Calculated density and volume per atom of crystals that contain mercury

We look at the density and volume per atom of 15 crystals that contain mercury. The numbers are calculated, not measured. The method is PBE+D3(BJ), and the program is GPAW. Unlike the other columns, the mean atomic mass is not computed. It is taken from the formula.

```
crystal                     density (g/cm³)  mean atomic mass (u)  volume per atom (Å³)
CuHgCl4 (P-4m2)                        4.40                    68                  25.5
BaHgCl2F2 (R-3m)                       4.82                    74                  25.7
CsHgCl3 (cubic perovskite)             4.82                    88                  30.3
CdHgBr2Cl2 (P2_1/m)                    5.43                    91                  27.7
GaHgSeS (P3m1)                         5.95                    95                  26.6
HgPbI4 (P3m1)                          6.53                   153                  38.8
Zn2HgTe3 (P6_3mc)                      6.54                   119                  30.2
ZnHgSe2 (P3m1)                         6.81                   106                  25.9
ZnHgTeSe (R3m)                         6.86                   118                  28.6
Ga2Hg2Se3S (P3m1)                      6.90                   101                  24.4
ZnHgBiI (P3m1)                         7.05                   150                  35.4
CdHg2Te3 (P3m1)                        7.13                   149                  34.8
ZnHg2Te3 (P3m1)                        7.21                   142                  32.6
Hg2PI (R3m)                            7.28                   140                  31.9
HgS (P3_221)                           8.25                   116                  23.4
```

A larger volume per atom usually means a higher mean atomic mass in this table. The link is a tendency, not an exact one. One exception is CsHgCl3 against HgS. CsHgCl3 has the larger volume per atom (30.3 Å³ against 23.4 Å³). Yet its mean atomic mass is lower: 88 u against 116 u.

Among the crystals that contain iodine, 3 in all, the mean volume per atom is 35.4 Å³. Among the remaining ones it is 28.0 Å³. CuHgCl4 and ZnHgSe2 are a useful pair. They share nearly the same volume per atom (25.5 Å³ and 25.9 Å³). Yet their mean atomic mass is clearly different (68 u and 106 u). The volume per atom is largest for HgPbI4 (38.8 Å³). It is smallest for HgS (23.4 Å³).

Calculations of this kind do not show whether all of these crystals can be made. Some of them exist only on paper.